**Crystals that contain silver: calculated elastic constant C12, elastic constant C11, mean nearest-neighbour distance and elastic constant C44**

For 10 crystals that contain silver we calculated the elastic constant C12, elastic constant C11, mean nearest-neighbour distance and elastic constant C44 with MACE-MPA-0, using MACE. The results are collected in the table below.

```
crystal             C12 (GPa)  C11 (GPa)  mean nearest-neighbour distance (Å)  C44 (GPa)
Ag3Ru (Cu3Au type)         99     131.73                               2.8907      62.81
TaAg3 (Cu3Au type)        106     137.00                               2.9500      54.22
CoCuAgSn (F-43m)          116     100.05                               2.7124      49.76
InAgAuPd (F-43m)          109      95.01                               2.8629      48.92
Ti2Co3Ag (R-3m)           157     276.97                               2.5476      46.46
Ti3Ag (Cu3Au type)        109     114.77                               2.8927      45.76
TaAlCoAg (F-43m)          183     170.50                               2.6892      41.92
Cd2Ag4AuPd (R-3m)          74     144.96                               2.8543      15.29
Rb2AgI3 (P-3m1)            21      13.02                               3.4253       7.00
AgAuPd2Sb2 (P3m1)         103     118.57                               2.8359       6.68
```

- The largest mean nearest-neighbour distance in the table belongs to Rb2AgI3, and the smallest mean nearest-neighbour distance belongs to Ti2Co3Ag.
- In most rows, a higher elastic constant C12 is paired with a smaller mean nearest-neighbour distance. Treat this as a tendency, not a rule.
- TaAg3 and Cd2Ag4AuPd go against this tendency. The elastic constant C12 of TaAg3 (106 GPa) is higher than that of Cd2Ag4AuPd (74 GPa), yet its mean nearest-neighbour distance (2.9500 Å) is larger than the mean nearest-neighbour distance of Cd2Ag4AuPd (2.8543 Å).

The calculations cover structures regardless of whether they can be made. Some of these crystals exist only on paper.